I ran PET-OMAD-S calculations in UPET 0.3.1 for 16 crystals of space group P3m1 that contain sulfur, and the table gives the bulk modulus and maximum zone-centre phonon frequency without LO shift that came out of them.

| crystal | bulk modulus (GPa) | max. phonon at Γ, no LO shift (cm⁻¹) |
|---|---|---|
| Be3Cd3Se5S | 60.89 | 586 |
| Cd4Hg2Se5S | 51.83 | 252 |
| Cd2Hg2SeS3 | 56.35 | 280 |
| Zn2Cd2SeS3 | 62.87 | 330 |
| Al2CS | 97.77 | 724 |
| Zn6CdHgS8 | 70.06 | 341 |
| ZnCd2S3 | 63.65 | 323 |
| CdHg3TeS3 | 51.97 | 281 |
| Mg2HgS3 | 56.76 | 360 |
| Bi8Se3S | 45.87 | 210 |
| MgCd2TeS2 | 49.22 | 297 |
| Cu4SeS3 | 88.45 | 332 |
| Cd2HgS3 | 59.90 | 288 |
| Zn2Hg2TeS3 | 55.40 | 317 |
| BeCd3Se2S2 | 59.22 | 565 |
| Mg3ZnHg2S6 | 59.21 | 386 |

Of all the crystals here, Al2CS has the highest bulk modulus (97.77 GPa), while Bi8Se3S has the lowest (45.87 GPa). As a tendency, the bulk modulus and the maximum zone-centre phonon frequency without LO shift rise together in this table. ZnCd2S3 and Mg3ZnHg2S6 go against this: with 63.65 GPa against 59.21 GPa, ZnCd2S3 has the higher bulk modulus, while its maximum zone-centre phonon frequency without LO shift (323 cm⁻¹) is lower than that of Mg3ZnHg2S6 (386 cm⁻¹). Cd2HgS3 and BeCd3Se2S2 have nearly the same bulk modulus, 59.90 GPa and 59.22 GPa, but clearly different maximum zone-centre phonon frequencies without LO shift: 288 cm⁻¹ and 565 cm⁻¹.